# Electron affinity, ionisation energy and band gap for a set of films with (100) faces

For 8 films with (100) faces, the table shows the electron affinity, ionisation energy and band gap. These were obtained from BLYP calculations in SIESTA. The crystal structures had been relaxed with PBEsol before these calculations.

| crystal | crystal structure | film | electron affinity (eV) | ionisation energy (eV) | band gap (eV) |
|---|---|---|---|---|---|
| NbCoO4(100) | C2/m | 5.8 Å | 6.480 | 6.7 | 0.24 |
| GaCuO2(100) | Pna2_1 | 10.7 Å | 4.613 | 4.9 | 0.28 |
| Al3As2P(100) | I-4m2 | 6.0 Å | 4.536 | 5.0 | 0.43 |
| TiO2(100) | C2/m | 11.7 Å | 4.312 | 7.1 | 2.80 |
| NbGaO4(100) | I-4m2 | 3.8 Å | 3.730 | 7.6 | 3.89 |
| KCu3S2(100) | C2/m | 13.2 Å | 2.573 | 3.0 | 0.42 |
| BaCdPF(100) | P4/nmm | 4.3 Å | 2.046 | 3.2 | 1.16 |
| Na5Br2Cl3(100) | C2/m | 9.1 Å | 1.252 | 5.9 | 4.64 |

As a tendency, the electron affinity is smaller in crystals whose band gap is larger. This does not hold for every pair. TiO2(100) and KCu3S2(100) go against this tendency. The band gap of TiO2(100) is larger, 2.80 eV against 0.42 eV. Yet its electron affinity is larger, 4.312 eV against 2.573 eV.